Films with (110) faces: electron affinity and ionisation energy

This entry collects electron affinity and ionisation energy for 9 films with (110) faces. None of the values is measured: I calculated all of them in VASP with r2SCAN. The structures used here had been relaxed beforehand with PBE, not with the method of the calculations themselves.

| crystal | crystal structure | film | electron affinity (eV) | ionisation energy (eV) |
|---|---|---|---|---|
| V2Mn2O7(110) | C2/m | 5.1 Å | 4.901 | 6.48 |
| CoMoSi(110) | half-Heusler | 7.8 Å | 4.725 | 4.83 |
| TlAs(110) | zinc blende | 11.2 Å | 4.667 | 4.80 |
| Mg2Pb(110) | – | 10 Å, Pb at the surface | 3.649 | 3.70 |
| NaAgO(110) | half-Heusler | 10.1 Å | 3.454 | 3.49 |
| YIrC2(110) | Amm2 | 8.5 Å | 3.298 | 3.65 |
| Al2O3(110) | C2/m | 11.4 Å | 2.807 | 6.74 |
| Na2Te(110) | – | 8 Å, Na at the surface | 2.371 | 4.76 |
| BaCl2(110) | fluorite | 7.7 Å | 0.953 | 6.26 |

I find no clear connection between electron affinity and ionisation energy among these crystals. The highest ionisation energy in the table belongs to Al2O3(110) (6.74 eV), the lowest to NaAgO(110) (3.49 eV).